UPET was used with PET-MAD-S 1.6 to calculate mean nearest-neighbour distance and formation energy. The calculations cover 6 crystals of space group P4/nmm. The table below gives the results. The chemical formula alone gives the mean atomic mass. It is listed for reference, not as a calculated result.

```
crystal  mean atomic mass (u)  mean nearest-neighbour distance (Å)  formation energy (eV/atom)
YN                      51.46                                 2.29                     −1.4942
ZrVSi                   56.75                                 2.62                     −0.8107
ZrGa2Cu                 73.55                                 2.66                     −0.3779
YTeF                    78.50                                 2.70                     −2.8549
LaTeF                   95.17                                 2.85                     −3.0664
NaZnBi                  99.12                                 3.00                     −0.2942
```

Sorting the table by mean nearest-neighbour distance also sorts it by mean atomic mass. No crystal is out of place. The largest mean nearest-neighbour distance in the table is that of NaZnBi, 3.00 Å. The smallest is that of YN, 2.29 Å.